### Crystals of space group P4/mbm that contain fluorine: band gap and density

Calculations with VASP 6.6.1 at the PBEsol level have now been completed for 8 crystals of space group P4/mbm that contain fluorine, and the table gives their band gap and density.

| crystal | band gap (eV) | density (g/cm³) |
|---|---|---|
| Cs2IF | 3.16 | 4.341 |
| Tl3SiF7 | 3.45 | 7.158 |
| Tl3GeF7 | 3.46 | 7.289 |
| Cs4IClF2 | 3.87 | 4.283 |
| Cs2BrF | 3.99 | 4.436 |
| Cs2ClF | 4.77 | 4.306 |
| RbAlF4 | 7.07 | 3.791 |
| KAlF4 | 7.07 | 2.999 |

At 7.289 g/cm³, the density of Tl3GeF7 is the highest in the set, while KAlF4 comes lowest with 2.999 g/cm³. Where the density is higher, the band gap is usually smaller. Against this trend, Tl3GeF7 has a higher density than Cs2IF (7.289 g/cm³ and 4.341 g/cm³), but its band gap of 3.46 eV is larger than the 3.16 eV of Cs2IF.